# The band gaps of crystals of 5 elements

For 10 crystals of 5 elements we have calculated the band gaps with PBEsol, using FLEUR MaX-R8.1, and the results are collected in the following table. The mean atomic mass in the table is not a result of the calculations. It follows directly from the formula.

| crystal | structure | band gap (eV) | mean atomic mass (u) |
|---|---|---|---|
| MgGa3InCdO8 | R3m | 1.909 | 42 |
| ScAlGaBiO6 | R3 | 2.945 | 45 |
| Y4AlGaIn4N10 | P2/m | 1.361 | 53 |
| BaSrHfTiO6 | I-4 | 2.589 | 55 |
| Ti3AlCoNiRh2 | Amm2 | 0.000 | 62 |
| AlGa3SbAs2P | Pm | 0.402 | 67 |
| KNaAlGaTe4 | I222 | 0.797 | 84 |
| Ta4WMoC2N4 | Cm | 0.000 | 90 |
| Ni3PdPt2SiGe2 | Pm | 0.000 | 94 |
| CuAg2AuPd2Sn2 | Pm | 0.000 | 116 |

It is useful to split the table. The 3 crystals that contain oxygen average 2.481 eV in band gap, while the others average 0.366 eV. On the whole, the mean atomic mass is lower where the band gap is larger. This is a tendency, not a strict law. Exceptions exist, and KNaAlGaTe4 and Ti3AlCoNiRh2 provide one. Although KNaAlGaTe4 has the larger band gap of the two, 0.797 eV against 0.000 eV, its mean atomic mass of 84 u is higher than that of Ti3AlCoNiRh2, 62 u.